The table lists the maximum shift of a host atom, maximum gap near the Fermi level and outward shift of the neighbours of 13 tellurium vacancies, calculated with LDA in CP2K.

```
crystal       crystal structure                                                                                           defect  max. shift of a host atom (Å)  max. gap near the Fermi level (eV)  mean outward shift of neighbours (Å)
BiSbTe2Se                   R3m                                                       Te vacancy (site 2 of 4), cell of 29 atoms                            0.2                                0.27                                 -0.10
Pb4TeSeS2                  C2/m                                                                     Te vacancy, cell of 31 atoms                            0.2                                0.21                                 -0.14
BiSb3Te4Se2                  Cm                                                       Te vacancy (site 1 of 4), cell of 29 atoms                            0.3                                0.21                                 -0.15
BiSb3Te6                    R3m                                                       Te vacancy (site 6 of 6), cell of 29 atoms                            0.4                                0.28                                 -0.12
PbTe                     I4/mmm                              Te vacancy, +1% biaxial strain in the (001) plane, cell of 31 atoms                            0.6                                0.30                                 -0.10
GeTe                        R3m                                                                     Te vacancy, cell of 31 atoms                            0.7                                0.26                                 -0.19
Zn2TeSe                     R3m                           Te vacancy, +0.5% biaxial strain in the (0001) plane, cell of 27 atoms                            0.8                                0.98                                 -0.40
Cd4Te3Se                    R3m                              Te vacancy, −3% biaxial strain in the (111) plane, cell of 31 atoms                            0.8                                1.06                                 -0.43
MgZnCd3Te5                  R3m                                             Te vacancy (next to 3 Cd and 1 Mg), cell of 29 atoms                            0.9                                0.97                                 -0.38
Cd5Te4Se                    R3m                                                       Te vacancy (site 3 of 4), cell of 29 atoms                            0.9                                0.44                                 -0.45
CdTe                      I-4m2                           Te vacancy, +0.75% biaxial strain in the (001) plane, cell of 31 atoms                            0.9                                1.15                                 -0.13
Cd3Hg3Te4Se2                 Cm                                             Te vacancy (next to 3 Cd and 1 Hg), cell of 23 atoms                            1.6                                0.20                                 -0.16
Zn2HgTe2Se                   Cm  Te vacancy (next to 1 Hg and 3 Zn), +4.5% biaxial strain in the (10-10) plane, cell of 23 atoms                            3.7                                0.40                                 -0.61
```

As a rule, though with exceptions, the crystals with a larger outward shift of the neighbours have a smaller maximum shift of a host atom. The tendency does not hold for the Te vacancy in CdTe and the Te vacancy in GeTe. Although the Te vacancy in CdTe has the larger outward shift of the neighbours, -0.13 Å compared with -0.19 Å, its maximum shift of a host atom of 0.9 Å is larger than the 0.7 Å of the Te vacancy in GeTe. For the 3 crystals that contain zinc, the mean outward shift of the neighbours is -0.46 Å. For the remaining crystals it is -0.20 Å.